## Elastic constant C13, maximum zone-centre phonon frequency without LO shift, elastic constant C11 and density of crystals that contain hafnium

For 6 crystals that contain hafnium the elastic constant C13, maximum zone-centre phonon frequency without LO shift, elastic constant C11 and density were computed with PET-OMAD-S, using UPET 0.3.1, and the results are listed below.

```
crystal             C13 (GPa)  max. phonon at Γ, no LO shift (cm⁻¹)  C11 (GPa)  density (g/cm³)
Zr2HfN3 (I4/mmm)          109                                 520.0      432.7             9.58
Hf4AlC3 (P6_3/mmc)         88                                 627.0      320.9            11.24
HfMoC (R3m)               116                                 697.3      320.5            11.43
ZrHfWC3 (P3m1)            170                                 678.4      488.3            11.72
Hf4VC5 (R-3m)             137                                 689.8      472.8            11.93
Hf4AlN3 (P6_3/mmc)        126                                 557.6      331.9            12.12
```

ZrHfWC3 has the highest elastic constant C13, at 170 GPa, while Hf4AlC3 has the lowest, at 88 GPa. Crystals with a higher elastic constant C11 tend to have a higher elastic constant C13 as well, though this is a tendency rather than a strict rule. An example that does not fit is Zr2HfN3 against HfMoC: 432.7 GPa against 320.5 GPa in elastic constant C11, but 109 GPa against 116 GPa in elastic constant C13, so the elastic constant C13 of Zr2HfN3 is lower.